For 12 crystals that contain boron, the formation energy, band gap and mean nearest-neighbour distance were calculated with HSE06, using the unnamed plane-wave code, and are given in the following table.

```
crystal,formation energy (eV/atom),band gap (eV),mean nearest-neighbour distance (Å)
LiBF4 (Cmcm),-3.1044,10.82,1.489
AgBF4 (Cmcm),-2.4813,5.33,1.590
VB2 (P6/mmm),-0.8113,0.00,1.903
WB2 (P6/mmm),-0.0396,0.00,1.956
BaCaRuBO6 (F-43m),-1.6372,1.45,1.968
LiBS2 (I-42d),-0.8925,3.36,2.051
Li2InBS4 (I-4),-0.9591,4.14,2.131
GaAg2BSeS3 (P1),-0.4539,2.55,2.152
AgBSe2 (I-42d),-0.1509,2.65,2.226
GaAg2BSe4 (I-4),-0.3650,1.92,2.266
Ta3NbB4 (Pm-3m),-0.7671,0.00,2.290
Ga3InBSb5 (R3m),0.0100,0.00,2.563
```

Of all crystals listed, Ga3InBSb5 has the highest formation energy (0.0100 eV/atom) and LiBF4 the lowest (−3.1044 eV/atom). The formation energy and the mean nearest-neighbour distance tend to rise together across the table. A counterexample is provided by WB2 and Ta3NbB4. The formation energy is −0.0396 eV/atom for WB2 and −0.7671 eV/atom for Ta3NbB4, so that of WB2 is higher. The mean nearest-neighbour distance is 1.956 Å for WB2 and 2.290 Å for Ta3NbB4, so that of WB2 is smaller. The mean formation energy is −0.2696 eV/atom over the 3 crystals that contain gallium and −1.2048 eV/atom over the remaining ones.